## Crystals that contain titanium and their calculated formation energy and density of states near the Fermi level

The following values of formation energy and density of states near the Fermi level were obtained from PBEsol calculations in VASP for 9 crystals that contain titanium.

```
crystal              formation energy (eV/atom)  DOS within 0.2 eV of the Fermi level (states/eV per atom)
ZrTiVN3 (Imm2)                          -1.6321                                                      0.555
La2TiNiS6 (Fm-3m)                       -1.4032                                                      0.314
TiMoN2 (R-3m)                           -1.1606                                                      0.533
Ti3MoSi4 (Pm)                           -0.7159                                                      0.592
Ti6FeTeS (P-6)                          -0.6652                                                      1.001
ZrTiGe (I4/mmm)                         -0.5348                                                      0.633
Ti2VSi (P4/mmm)                         -0.4602                                                      1.047
Ti3Al5 (Pmmm)                           -0.4205                                                      0.583
Ti4Co4NiRu (P4/mmm)                     -0.3913                                                      0.973
```

The density of states near the Fermi level is highest for Ti2VSi, at 1.047 states/eV per atom, and lowest for La2TiNiS6, at 0.314 states/eV per atom. The formation energy broadly follows the density of states near the Fermi level: where the density of states near the Fermi level is higher, the formation energy is mostly higher too. One exception concerns Ti6FeTeS and Ti3Al5. The density of states near the Fermi level is higher for Ti6FeTeS (1.001 states/eV per atom) than for Ti3Al5 (0.583 states/eV per atom), while the formation energy of Ti6FeTeS, at -0.6652 eV/atom, is lower than that of Ti3Al5, at -0.4205 eV/atom.